Table of Fermi velocity and volume per atom, crystals of two elements

Set: 12 crystals of two elements. Quantities: Fermi velocity and volume per atom. Source: LDA calculations in VASP 6.6.1.

```
crystal   structure  mean Fermi velocity (×10⁵ m/s)  volume per atom (Å³)
ErCd      CsCl type                             0.7                  24.1
ScZn          Fd-3m                             1.9                  17.1
TiAl           R-3m                             3.0                  15.9
TiP       NiAs type                             3.4                  15.0
LaS       NiAs type                             3.8                  24.6
NiMo         P4/mmm                             3.9                  12.5
AgPt3    Cu3Au type                             4.4                  15.0
CdSe      rock salt                             4.7                  21.7
PdSi      NiAs type                             7.3                  15.1
NbW2         I4/mmm                             8.5                  16.0
CuAu2        I4/mmm                            10.7                  14.8
Si2Sn        I4/mmm                            12.5                  18.7
```

Sorting by volume per atom does not sort the Fermi velocity in any clear way. Top of the range in volume per atom: LaS, 24.6 Å³. Bottom: NiMo, 12.5 Å³.